The table below collects the calculated band gap and formation energy of 11 crystals that contain mercury, obtained with r2SCAN in GPAW.

<table>
<tr><th>crystal</th><th>band gap (eV)</th><th>formation energy (eV/atom)</th></tr>
<tr><td>Hg2Pb6Se5S3 (Pm)</td><td>1.17</td><td>-0.554</td></tr>
<tr><td>ZnCd2HgS4 (P3m1)</td><td>1.10</td><td>-0.697</td></tr>
<tr><td>HgSnS2 (P3m1)</td><td>0.26</td><td>-0.352</td></tr>
<tr><td>ZnCdHg3Te4Se (Cm)</td><td>0.17</td><td>-0.379</td></tr>
<tr><td>MgCdHg8Se10 (P3m1)</td><td>0.00</td><td>-0.438</td></tr>
<tr><td>HgS (zinc blende)</td><td>0.00</td><td>-0.257</td></tr>
<tr><td>NbHg (Pmma)</td><td>0.00</td><td>0.215</td></tr>
<tr><td>AuHg2 (P4/mmm)</td><td>0.00</td><td>0.041</td></tr>
<tr><td>Hg6Te5Se (Cmmm)</td><td>0.00</td><td>-0.085</td></tr>
<tr><td>HgPb3Se4 (P-43m)</td><td>0.00</td><td>-0.361</td></tr>
<tr><td>CuAgHgSnSe4 (Aem2)</td><td>0.00</td><td>-0.254</td></tr>
</table>

With 0.215 eV/atom, NbHg has the highest formation energy in the table, and ZnCd2HgS4 has the lowest, at -0.697 eV/atom. Crystals with a larger band gap mostly have a lower formation energy. Against this tendency, HgSnS2 has a larger band gap than MgCdHg8Se10 (0.26 eV against 0.00 eV) but a higher formation energy (-0.352 eV/atom against -0.438 eV/atom).